### Electron affinity, minimum direct gap and surface energy of films with (11-20) faces

Below are PBE values of electron affinity, minimum direct gap and surface energy for 15 films with (11-20) faces, obtained with GPAW.

| crystal | crystal structure | film | electron affinity (eV) | minimum direct gap (eV) | surface energy (J/m²) |
|---|---|---|---|---|---|
| GaBAs2(11-20) | R3m | 3.7 Å | 4.09 | 1.4 | 0.33 |
| MgZnTe2(11-20) | P3m1 | 11.2 Å | 3.46 | 2.1 | 0.23 |
| CaCd2As2(11-20) | P-3m1 | 6.7 Å | 4.21 | 0.2 | 0.63 |
| Al2BiAs(11-20) | P3m1 | 12.8 Å | 3.78 | 0.7 | 0.32 |
| GaAlN2(11-20) | P3m1 | 6.3 Å | 3.67 | 2.2 | 2.06 |
| Na3ICl2(11-20) | P-3m1 | 8.5 Å | 2.28 | 3.4 | 0.21 |
| CsRbI2(11-20) | R-3m | 10.8 Å | 1.79 | 3.4 | 0.14 |
| Ga2InAs3(11-20) | P3m1 | 4.2 Å | 3.69 | 1.7 | 0.39 |
| Zn2TeS(11-20) | R3m | 6.2 Å | 3.68 | 1.9 | 0.24 |
| AlIn2SbAs2(11-20) | P3m1 | 8.7 Å | 3.95 | 1.0 | 0.37 |
| TlSbTe2(11-20) | R-3m | 9.0 Å | 3.71 | 1.0 | 0.18 |
| Mg2ZnCdS4(11-20) | P3m1 | 4.0 Å | 3.44 | 3.0 | 0.37 |
| ZnS(11-20) | wurtzite | 3.8 Å | 3.23 | 3.1 | 0.30 |
| TlBiS2(11-20) | R-3m | 8.3 Å | 3.27 | 1.6 | 0.22 |
| MgCdSeS(11-20) | P3m1 | 8.4 Å | 3.94 | 2.1 | 0.33 |

Crystals with a larger minimum direct gap mostly have a smaller electron affinity. The trend does not hold for MgCdSeS(11-20) and TlBiS2(11-20): with a larger minimum direct gap (2.1 eV against 1.6 eV), MgCdSeS(11-20) has a larger electron affinity (3.94 eV against 3.27 eV). GaBAs2(11-20) likewise departs from the trend relative to Al2BiAs(11-20), combining a larger minimum direct gap (1.4 eV vs. 0.7 eV) with a larger electron affinity (4.09 eV vs. 3.78 eV). Crystals that contain arsenic (5 in total) average 1.0 eV in minimum direct gap, the others 2.4 eV.